### Crystals that contain sulfur: Poisson's ratio, effective hole mass and Debye temperature

Using r2SCAN in the unnamed code, we calculated the Poisson's ratio, effective hole mass and Debye temperature of 12 crystals that contain sulfur, and the results are listed below. For mean atomic mass, the formula is all that is needed, so this column is not a calculated property.

\begin{tabular}{lrrrr}
\hline
crystal & Poisson's ratio & hole mass (mₑ) & elastic Debye temperature (K) & mean atomic mass (u) \\
\hline
Hg3PbS4 (P-43m) & 0.457 & 1.42 & 91 & 117 \\
Cu4SO (P-43m) & 0.487 & 0.44 & 93 & 50 \\
TlAgS (Pnma) & 0.355 & 0.76 & 136 & 115 \\
Cu3AgSO (R3m) & 0.424 & 0.69 & 172 & 58 \\
Li2Ag2SO (Immm) & 0.422 & 0.87 & 179 & 46 \\
ZnCd2Se2S (I-4m2) & 0.349 & 0.28 & 221 & 80 \\
ZnCdSeS (Pmm2) & 0.341 & 0.32 & 246 & 72 \\
AgGaS2 (P3m1) & 0.379 & 0.56 & 254 & 60 \\
GaInS3 (R3c) & 0.374 & 0.66 & 271 & 56 \\
Ca2Mg4Te5S (C2/m) & 0.254 & 0.38 & 282 & 71 \\
Ca2Mg4Te3S3 (C2/m) & 0.243 & 0.44 & 316 & 55 \\
SrCaS2 (P4/mmm) & 0.222 & 0.54 & 392 & 48 \\
\hline
\end{tabular}

The table spans Debye temperature values from 91 K for Hg3PbS4 up to 392 K for SrCaS2. Crystals with a higher Poisson's ratio tend to have a lower Debye temperature, though there are exceptions. Exceptions exist. Take Li2Ag2SO: its Poisson's ratio, 0.422, is higher than that of TlAgS, 0.355. Yet its Debye temperature, 179 K, is higher than that of TlAgS, 136 K. The 3 crystals that contain calcium have a mean Debye temperature of 330 K. The rest average 185 K.